Computed transverse speed of sound, effective electron mass and elastic constant C44 for a set of crystals of space group F-43m that contain oxygen

The transverse speed of sound, effective electron mass and elastic constant C44 in this table belong to 7 crystals of space group F-43m that contain oxygen and result from calculations with r2SCAN in VASP.

| crystal | transverse speed of sound (km/s) | electron mass (mₑ) | C44 (GPa) |
|---|---|---|---|
| TiGeO4 | 3.2 | 4.053 | 31.1 |
| GeSnO4 | 2.7 | 0.317 | 33.7 |
| SiGeO4 | 4.2 | 0.498 | 65.3 |
| Mg4HfSiO8 | 4.0 | 0.394 | 88.7 |
| Mg4SiSnO8 | 4.6 | 0.362 | 105.0 |
| SiCO4 | 6.0 | 0.661 | 109.0 |
| MgAl4CdO8 | 4.4 | 0.366 | 125.9 |

TiGeO4 has the largest effective electron mass in the table, 4.053 mₑ, and GeSnO4 has the smallest, 0.317 mₑ. The elastic constant C44 goes up and down with no clear dependence on the effective electron mass. The 3 crystals that contain germanium have a mean effective electron mass of 1.623 mₑ. The others average 0.446 mₑ.